Maximum atomic spin moments of crystals of two elements

This table collects calculated maximum atomic spin moments for 10 crystals of two elements, obtained with LAK in VASP. Before these calculations, the structures were relaxed with PBEsol. The mean atomic mass follows from the chemical formula alone.

| crystal | mean atomic mass (u) | max. spin moment of an atom (μB) |
|---|---|---|
| FeTe (zinc blende) | 91.7 | 3.4 |
| FeNi (Pmmn) | 57.3 | 2.9 |
| Co3Ni (C2/m) | 58.9 | 1.9 |
| Co3Cu (R-3m) | 60.1 | 1.9 |
| GaFe2 (P6/mmm) | 60.5 | 2.6 |
| Li11Co2 (I-43m) | 14.9 | 2.1 |
| FePt3 (P4/mmm) | 160.3 | 3.6 |
| CrO2 (fluorite) | 28.0 | 2.4 |
| VGa3 (Pm-3n) | 65.0 | 2.4 |
| Mn3Sn (P6_3/mmc) | 70.9 | 3.1 |

As a tendency, the maximum atomic spin moment increases with the mean atomic mass. Co3Cu has a higher mean atomic mass than CrO2, 60.1 u against 28.0 u. Its maximum atomic spin moment is nevertheless smaller, 1.9 μB against 2.4 μB.

Averaged over the 3 crystals that contain cobalt, the maximum atomic spin moment is 2.0 μB. The remaining crystals average 2.9 μB. A similar mean atomic mass does not imply a similar maximum atomic spin moment: Co3Cu and GaFe2 have mean atomic masses of 60.1 u and 60.5 u but maximum atomic spin moments of 1.9 μB and 2.6 μB.